# Point defects in crystals that contain tantalum: change in volume per atom, distance to the site's neighbours and density of states near the Fermi level

Using the unnamed code with r2SCAN+rVV10, we computed the change in volume per atom, distance to the site's neighbours and density of states near the Fermi level of 18 point defects in crystals that contain tantalum. The table gives the values.

| crystal | crystal structure | defect | change in volume (%) | mean distance to neighbours (Å) | DOS within 0.4 eV of the Fermi level (states/eV per atom) |
|---|---|---|---|---|---|
| TaSnSe4 | P-3m1 | Bi-doped, cell of 24 atoms | 4.637 | 2.8232 | 0.21 |
| HfTa4C5 | R-3m | 5% N | -0.132 | 2.2966 | 0.26 |
| ZrTa2C3 | P-3m1 | Sc-doped, cell of 24 atoms | -0.461 | 2.3152 | 0.26 |
| TaAl5Rh4 | P4/mmm | Co-doped, cell of 40 atoms | -0.185 | 2.5795 | 0.28 |
| ZrHf2Ta3N6 | P3m1 | S-doped, cell of 48 atoms | 2.005 | 2.3784 | 0.29 |
| TaWMo2N4 | P-6m2 | Mn-doped, cell of 32 atoms | 0.064 | 2.2434 | 0.30 |
| TaPbS2 | P6_3/mmc | 25% Ga | -2.309 | 2.7018 | 0.31 |
| TaW3Se4S4 | P3m1 | Al-doped, cell of 36 atoms | 0.891 | 2.5602 | 0.31 |
| Ta4NbC4 | I4/m | N-doped, cell of 36 atoms | -0.360 | 2.2195 | 0.32 |
| TaMoS4 | P-6m2 | W-doped, cell of 24 atoms | 0.080 | 2.4170 | 0.32 |
| TaWO4 | P-42_1m | F-doped, cell of 24 atoms | 0.987 | 2.2203 | 0.32 |
| TaWN2 | Pmm2 | 8.33% C | 0.219 | 2.1886 | 0.34 |
| TaW3Te4Se4 | P3m1 | Br-doped, cell of 36 atoms | -0.810 | 2.6208 | 0.36 |
| TaS2 | R3m | Se-doped, cell of 24 atoms | 1.173 | 2.6153 | 0.46 |
| Ta2Si | I4/mcm | Ag-doped, cell of 24 atoms | 0.011 | 3.0204 | 0.51 |
| Ti3TaSi3Ge | Pmm2 | In-doped, cell of 32 atoms | 1.131 | 2.8521 | 0.54 |
| Ti7TaC4 | R3m | W-doped, cell of 48 atoms | -0.735 | 2.0880 | 0.55 |
| Ta | bcc | Y-doped, cell of 32 atoms | 1.266 | 2.9493 | 1.25 |

Of the crystals in the table, Y-doped Ta had the highest density of states near the Fermi level (1.25 states/eV per atom) and Bi-doped TaSnSe4 the lowest density of states near the Fermi level (0.21 states/eV per atom). Sorting the crystals by distance to the site's neighbours did not bring the density of states near the Fermi level into any clear order.